Calculated band gaps of crystals of space group R-3c

This table collects calculated band gaps for 11 crystals of space group R-3c. The calculations were carried out in VASP with HSE06. The geometries come from an earlier relaxation with r2SCAN. The mean atomic mass is fixed by the formula, so it is not one of the calculated results.

| crystal | band gap (eV) | mean atomic mass (u) |
|---|---|---|
| AlBO3 | 7.9 | 17.16 |
| GaBO3 | 6.2 | 25.71 |
| LaLuO3 | 5.7 | 72.38 |
| Li2Ta4O11 | 4.9 | 53.75 |
| InBO3 | 4.7 | 34.73 |
| Ta4Ag2O11 | 4.1 | 65.62 |
| WO3 | 2.1 | 57.96 |
| TeSe3 | 0.0 | 91.13 |
| LaAuO3 | 0.0 | 76.78 |
| NiBiO3 | 0.0 | 63.13 |
| TeS3 | 0.0 | 55.95 |

Crystals whose mean atomic mass is higher mostly turn out to have a smaller band gap. LaLuO3 goes against this. Its mean atomic mass is higher than that of TeS3 (72.38 u against 55.95 u), yet its band gap is larger (5.7 eV against 0.0 eV). The band gap decreases steadily along the series AlBO3 7.9 eV, GaBO3 6.2 eV, InBO3 4.7 eV, in which a single element is swapped for the one below it in the periodic table. The mean band gap is 6.3 eV for the 3 crystals that contain boron and 2.1 eV for all the others.